Calculated values of formation energy and volume per atom for 19 crystals that contain antimony are collected in the table. The calculations used SevenNet-0 in SevenNet 0.13.0. The mean atomic mass is not a result of the calculations but follows directly from the formula.

| crystal | structure | mean atomic mass (u) | formation energy (eV/atom) | volume per atom (Å³) |
|---|---|---|---|---|
| Al2GaBSb4 | P3m1 | 77.7 | 0.09 | 26.8 |
| SrSbBr | Fmmm | 96.4 | -1.28 | 34.6 |
| GaPt2Sb | Pmn2_1 | 145.4 | -0.55 | 18.4 |
| Li5SbO5 | C2/m | 21.5 | -1.91 | 10.1 |
| GaIn4Sb4As | Imm2 | 109.1 | -0.13 | 33.7 |
| AlB4Sb4N | R3m | 57.1 | 0.15 | 16.9 |
| In3SbAs2 | P3m1 | 102.7 | -0.18 | 31.9 |
| GaIn2SbAs2 | Imm2 | 95.2 | -0.21 | 29.7 |
| La5Sb3 | P6_3/mcm | 132.5 | -0.98 | 33.1 |
| PtReSb | half-Heusler | 167.7 | 0.50 | 19.5 |
| CaSbBr | Fmmm | 80.6 | -1.19 | 30.3 |
| Al2SbP | P-4m2 | 51.7 | -0.35 | 24.8 |
| Zn2CdSb2P4 | P-42m | 67.8 | 0.15 | 24.3 |
| Ba2MnReSb4 | I-4m2 | 125.4 | -0.37 | 30.0 |
| La4Sb2BrClF4 | Pmm2 | 82.5 | -2.65 | 23.0 |
| LiScRhSb | F-43m | 69.1 | -0.83 | 16.8 |
| V4Fe4Bi3Sb | P-43m | 98.0 | 0.17 | 17.3 |
| MnNi2Sb | P6_3/mmc | 73.5 | -0.11 | 14.7 |
| HfRhSb | half-Heusler | 134.4 | -0.22 | 21.8 |

In this table the volume per atom and the formation energy show no clear relation. On average, the formation energy is -1.71 eV/atom for the 3 crystals that contain bromine and -0.30 eV/atom for the others. At the top of the range, PtReSb reaches a formation energy of 0.50 eV/atom. At the bottom stands La4Sb2BrClF4 with -2.65 eV/atom.